### Calculation of volume per atom and density for crystals of space group Amm2 that contain tellurium

For 7 crystals of space group Amm2 that contain tellurium, the volume per atom and density were calculated with PBE using the unnamed code, and the values are given below. The mean atomic mass in the table is not a result of the calculations but follows from the formula.

| crystal | volume per atom (Å³) | mean atomic mass (u) | density (g/cm³) |
|---|---|---|---|
| MgCd2HgTe4 | 35.92 | 120.0 | 5.548 |
| Sn2Pb4TeSeS4 | 29.61 | 116.8 | 6.548 |
| Hg4Sn2TeSeS4 | 24.81 | 114.5 | 7.668 |
| MgZnCd2Te4 | 34.03 | 103.1 | 5.031 |
| Cd4Sn2TeSeS4 | 24.54 | 85.2 | 5.763 |
| Ge4Sn2TeSeS4 | 24.12 | 71.9 | 4.949 |
| CaTi2PbTeO5 | 17.62 | 55.1 | 5.190 |

Of all entries, MgCd2HgTe4 has the largest volume per atom, at 35.92 Å³, while CaTi2PbTeO5 has the smallest, at 17.62 Å³. Where the volume per atom is larger, the mean atomic mass is mostly higher too.

An exception is found in MgZnCd2Te4 and Sn2Pb4TeSeS4: the volume per atom of MgZnCd2Te4 is larger (34.03 Å³ against 29.61 Å³), yet its mean atomic mass is lower (103.1 u against 116.8 u). Among the crystals, 3 contain cadmium. Their mean volume per atom is 31.50 Å³, against 24.04 Å³ for the remainder.